For 18 crystals of two elements, the minimum direct gaps were calculated with SCAN, using GPAW, and are listed below. The crystal structures were relaxed beforehand with PBE. Unlike the other columns, the mean atomic mass comes directly from the formula.

\begin{tabular}{lrrr}
\hline
crystal & structure & minimum direct gap (eV) & mean atomic mass (u) \\
\hline
SiO2 & P3\_221 & 6.594 & 20 \\
SiO2 & C222\_1 & 6.142 & 20 \\
SiC & P6\_3mc & 3.765 & 20 \\
MgO & P6\_3/mmc & 3.907 & 20 \\
BP & R-3m & 2.766 & 21 \\
TiO2 & C2/m & 3.366 & 27 \\
TiO2 & I4\_1/amd & 2.862 & 27 \\
GeO2 & I4\_1/amd & 2.975 & 35 \\
Ga2O3 & C2/m & 2.531 & 37 \\
ZnO & wurtzite & 1.092 & 41 \\
SnO2 & I4\_1/amd & 2.195 & 50 \\
GaP & wurtzite & 1.647 & 50 \\
Si3Sn & R3m & 0.595 & 51 \\
WO3 & P4/nmm & 0.932 & 58 \\
Sn3N4 & I-43d & 0.416 & 59 \\
AlSb & wurtzite & 1.183 & 74 \\
HfS2 & P4\_2/nmc & 1.035 & 81 \\
ZnTe & wurtzite & 1.436 & 96 \\
\hline
\end{tabular}

The minimum direct gap is largest for SiO2 (P3_221), at 6.594 eV, and smallest for Sn3N4, at 0.416 eV. Crystals with a higher mean atomic mass tend to have a smaller minimum direct gap.

Compared with Si3Sn, ZnTe has a higher mean atomic mass (96 u against 51 u) but a minimum direct gap that is larger (1.436 eV against 0.595 eV). This pair runs against the tendency. The 4 crystals that contain silicon have a mean minimum direct gap of 4.274 eV, the others a mean of 2.025 eV.